### Calculated density of states near the Fermi level and work function of films with (001) faces

The table below lists the density of states near the Fermi level and work function of 15 films with (001) faces, all of which were calculated with revPBE in GPAW. The geometries were not relaxed as part of these calculations, but had been relaxed beforehand with PBE.

| crystal | crystal structure | film | DOS within 0.2 eV of the Fermi level (states/eV per atom) | work function (eV) |
|---|---|---|---|---|
| AuSn4(001) | – | 10 Å, Sn at the surface | 0.471 | 4.21 |
| Cu2As(001) | P4/nmm | 11.9 Å | 0.420 | 4.60 |
| AgAuPd(001) | – | 12 Å, Ag at the surface | 0.400 | 4.13 |
| FeCoNi(001) | – | 12 Å, Fe at the surface | 0.903 | 4.87 |
| IrSi(001) | Pnma | 6.3 Å | 0.394 | 4.72 |
| AuSb2(001) | Pa-3 | 6.8 Å | 0.660 | 4.29 |
| MoO2(001) | P4_2/mnm | 8.0 Å | 0.590 | 3.90 |
| FeCo2Ni2Pd(001) | – | 12 Å, Pd at the surface | 1.028 | 4.84 |
| GaAu(001) | – | 10 Å, Ga at the surface | 0.475 | 4.13 |
| SnP(001) | rock salt | 22.4 Å | 0.405 | 4.14 |
| TiSi2(001) | Fddd | 10.7 Å | 0.607 | 3.60 |
| MnB(001) | Pnma | 8.2 Å | 0.634 | 4.68 |
| HfSi(001) | Pnma | 13.1 Å | 0.597 | 3.93 |
| TiNiSi(001) | P4/nmm | 18.6 Å | 0.537 | 3.33 |
| YSb(001) | rock salt | 18.6 Å | 0.116 | 4.03 |

There is no clear link between the density of states near the Fermi level and the work function in the data collected here. At 4.87 eV, the work function of FeCoNi(001) is the largest in the table, whereas TiNiSi(001) has the smallest work function, with 3.33 eV. The 4 crystals that contain silicon have a mean work function of 3.90 eV, compared with 4.35 eV for the rest.